Minimum direct gap and effective electron mass of crystals of four elements

For 13 crystals of four elements, the table reports the minimum direct gap and effective electron mass, computed at the RPBE level in Quantum ESPRESSO 7.5. Structural relaxation was carried out separately, with PBE, before the properties were computed.

| crystal | structure | minimum direct gap (eV) | electron mass (mₑ) |
|---|---|---|---|
| AlGa2InO6 | Cm | 2.278 | 0.3 |
| ScAlGa2O6 | Cm | 3.285 | 0.4 |
| LuAl2BiO6 | R32 | 2.702 | 0.4 |
| Sc2GeTe2Se2 | Imm2 | 0.425 | 0.5 |
| Ga3InB4O12 | R32 | 2.735 | 0.5 |
| ZrHfGe2O8 | Cm | 3.252 | 0.6 |
| CaSnBi2O6 | R-3 | 2.851 | 0.6 |
| LaYGa2O6 | P4/mmm | 3.587 | 0.6 |
| LaLuGa2O6 | P4/mmm | 3.567 | 0.7 |
| CaSc2SnO6 | R-3 | 4.099 | 0.7 |
| LaScGa2O6 | P4/mmm | 2.369 | 1.0 |
| TiTaAlO6 | P4_2nm | 2.052 | 1.5 |
| MgCdW2O8 | P2 | 3.243 | 2.3 |

In this table, the minimum direct gap and the effective electron mass show no clear relation. Whether all of these crystals can be made is beyond what such calculations show, and some of them exist only on paper.